The table lists the elastic constant C33, elastic constant C13, Young's modulus and elastic constant C12 of 8 crystals that contain gold, calculated with PBE in Quantum ESPRESSO.

```
crystal	structure	C33 (GPa)	C13 (GPa)	Young's modulus (GPa)	C12 (GPa)
K5AuSb2	R-3m	42.7	4	17	14
Li7Au2N3	R-3m	265.0	24	95	29
AgAuSn	I4/mmm	102.6	70	50	81
AuPdSn	I4/mmm	188.2	89	66	84
AgAu	P4/mmm	139.2	103	77	81
CuAu	P4/mmm	158.8	131	102	116
AuPt	R-3m	262.8	149	129	155
AuPt	P4/mmm	216.9	170	93	146
```

A higher Young's modulus tends to go with a higher elastic constant C33 in this table. The tendency does not hold between CuAu and AuPt (P4/mmm): the Young's modulus is 102 GPa for CuAu and 93 GPa for AuPt (P4/mmm), but the elastic constant C33 is 158.8 GPa for CuAu and 216.9 GPa for AuPt (P4/mmm), so CuAu has the lower elastic constant C33. The elastic constant C33 ranges from 42.7 GPa for K5AuSb2 to 265.0 GPa for Li7Au2N3.